# Density of states near the Fermi level and maximum atomic spin moment of point defects in crystals that contain calcium

Calculations with r2SCAN, run in the unnamed code, supplied the density of states near the Fermi level and maximum atomic spin moment of the 6 point defects in crystals that contain calcium collected in the table below.

```
crystal      crystal structure                                     defect  DOS within 0.4 eV of the Fermi level (states/eV per atom)  max. spin moment of an atom (μB)
CaMn2Si4O12                 C2  O vacancy (site 3 of 6), cell of 37 atoms                                                      0.047                               3.8
CaRuPb2O6                  R-3                 Bi-doped, cell of 30 atoms                                                      0.192                               1.6
CaNi4O8                   R-3m                 Ag-doped, cell of 26 atoms                                                      0.277                               1.7
CaNi3O4                  Pm-3n                  P-doped, cell of 32 atoms                                                      0.292                               0.3
CaIrO3                    Cmcm                  N-doped, cell of 30 atoms                                                      0.299                               0.5
CaRuO3                    Pnma                  S-doped, cell of 40 atoms                                                      0.312                               1.2
```

- P-doped CaNi3O4 has the smallest maximum atomic spin moment in the table (0.3 μB), and the O vacancy in CaMn2Si4O12 the largest (3.8 μB).
- There is a general trend linking the two properties. Crystals whose maximum atomic spin moment is larger mostly have a density of states near the Fermi level that is lower.
- The comparison between S-doped CaRuO3 and P-doped CaNi3O4 breaks the pattern. The maximum atomic spin moment is 1.2 μB for S-doped CaRuO3 and 0.3 μB for P-doped CaNi3O4, but the density of states near the Fermi level of S-doped CaRuO3, 0.312 states/eV per atom, is higher than the 0.292 states/eV per atom found for P-doped CaNi3O4.